Table of maximum atomic spin moment and substitution energy for germanium-doped crystals

We calculated the maximum atomic spin moment and substitution energy of 8 germanium-doped crystals with r2SCAN. The runs were done in VASP 6.6.1. The table shows the results.

| crystal | crystal structure | defect | max. spin moment of an atom (μB) | substitution energy (eV) |
|---|---|---|---|---|
| LiGaTe2 | I-42d | Ge-doped, cell of 40 atoms | 0.128 | 1.6 |
| LaAsO4 | I4_1/a | Ge-doped, cell of 24 atoms | 0.165 | 1.3 |
| Sc2InN3 | Immm | Ge-doped, cell of 30 atoms | 0.299 | 6.2 |
| AlN | wurtzite | Ge-doped, cell of 48 atoms | 0.314 | 9.1 |
| Ba3Nb2O8 | R-3m | Ge-doped, cell of 26 atoms | 0.331 | 6.2 |
| MgSe | zinc blende | Ge-doped, cell of 54 atoms | 0.597 | 3.4 |
| Fe | fcc | Ge-doped, cell of 27 atoms | 2.857 | -0.5 |
| MnCN2 | R-3m | Ge-doped, cell of 32 atoms | 4.469 | 4.9 |

The substitution energy is highest for Ge-doped AlN (9.1 eV) and lowest for Ge-doped Fe (-0.5 eV). The maximum atomic spin moment and the substitution energy show no clear relation in this table. The mean substitution energy is 6.7 eV for the crystals that contain nitrogen. There are 3 of them. The mean for all other crystals is 2.4 eV. The defects carry no charge. Their energies refer to the pure elements as the source and sink of atoms.